Computed effective hole mass and effective electron mass of selected crystals that contain oxygen

We calculated the effective hole mass and effective electron mass of 9 crystals that contain oxygen with revPBE, using VASP 6.6.1. The table shows the results.

```
crystal,structure,hole mass (mₑ),electron mass (mₑ)
Y2O3,P-3m1,0.9,0.80
Sr2HfGeO6,Fm-3m,1.2,0.37
Sr2HfSnO6,Fm-3m,1.2,0.34
Sr2ZrHfO6,Fm-3m,1.3,0.52
Sr2HfPbO6,Fm-3m,1.3,0.31
KLaHf2O6,Amm2,1.4,0.93
SiGeSn2O8,P-1,1.6,0.21
SnSiO4,C2,1.9,0.68
BaNbSbO6,P312,2.1,0.67
```

For these crystals, knowing the effective hole mass says little about the effective electron mass. The series Sr2HfGeO6 0.37 mₑ, Sr2HfSnO6 0.34 mₑ, Sr2HfPbO6 0.31 mₑ differs in only one element, taken further down the same group each time, and the effective electron mass decreases throughout.

On average, the effective electron mass is 0.39 mₑ for the 4 crystals that contain strontium and 0.66 mₑ for the rest. KLaHf2O6 has the largest effective electron mass in the table, 0.93 mₑ, and SiGeSn2O8 has the smallest, 0.21 mₑ.